Table of net spin moments per atom for crystals that contain copper

Calculations with r2SCAN in VASP gave net spin moments per atom for 8 crystals that contain copper. The table collects the results. Relaxation of the structures was done separately, with PBE+U. No calculation enters the mean atomic mass. It is fixed by the composition.

| crystal | structure | net moment per atom (μB) | mean atomic mass (u) |
|---|---|---|---|
| LiFeCuO2 | Pnma | 0.00 | 31.67 |
| CrNiCuF6 | P321 | 0.56 | 32.02 |
| LiCrCu2O3 | P4_2/mnm | 0.43 | 33.43 |
| CrCu4F7 | R3m | 0.00 | 36.60 |
| MnCrCu2O4 | C2/c | 0.88 | 37.25 |
| FeCu2AgF7 | C2/c | 0.00 | 38.53 |
| MnCu6O4 | P4_2/nmc | 0.46 | 45.47 |
| CoCu6O4 | P4_2/nmc | 0.00 | 45.84 |

The mean net spin moment per atom is 0.47 μB for crystals that contain chromium. There are 4 of them. The remaining crystals average 0.12 μB. In this table the net spin moment per atom and the mean atomic mass show no clear relation.